The table lists the maximum atomic spin moment and band gap of 8 crystals that contain cobalt, calculated with HSEsol in VASP. A relaxation with PBEsol provides the crystal structures used here. The formula alone fixes the mean atomic mass, so it is not a calculated result.

| crystal | structure | max. spin moment of an atom (μB) | band gap (eV) | mean atomic mass (u) |
|---|---|---|---|---|
| CaCoSi2O6 | C2/c | 2.73 | 4.16 | 25.1 |
| Ca2ZnCoSi4O12 | C2 | 2.72 | 4.29 | 25.4 |
| NaCoF4 | Cmmm | 3.29 | 4.03 | 26.3 |
| Li2CoSnS4 | I-42m | 2.48 | 2.39 | 40.0 |
| CoS2 | Pa-3 | 1.10 | 0.00 | 41.0 |
| CoNi | P4/mmm | 2.01 | 0.00 | 58.8 |
| Co3GeSnS2 | R-3m | 0.51 | 0.00 | 61.8 |
| CoHg5O6 | P3m1 | 2.67 | 0.00 | 96.5 |

In most pairs of crystals, the one with the larger band gap also has the larger maximum atomic spin moment. Ca2ZnCoSi4O12 and NaCoF4 go against this tendency: Ca2ZnCoSi4O12 has the larger band gap (4.29 eV against 4.03 eV), yet its maximum atomic spin moment is smaller (2.72 μB against 3.29 μB). The maximum atomic spin moment peaks at 3.29 μB for NaCoF4 and bottoms out at 0.51 μB for Co3GeSnS2.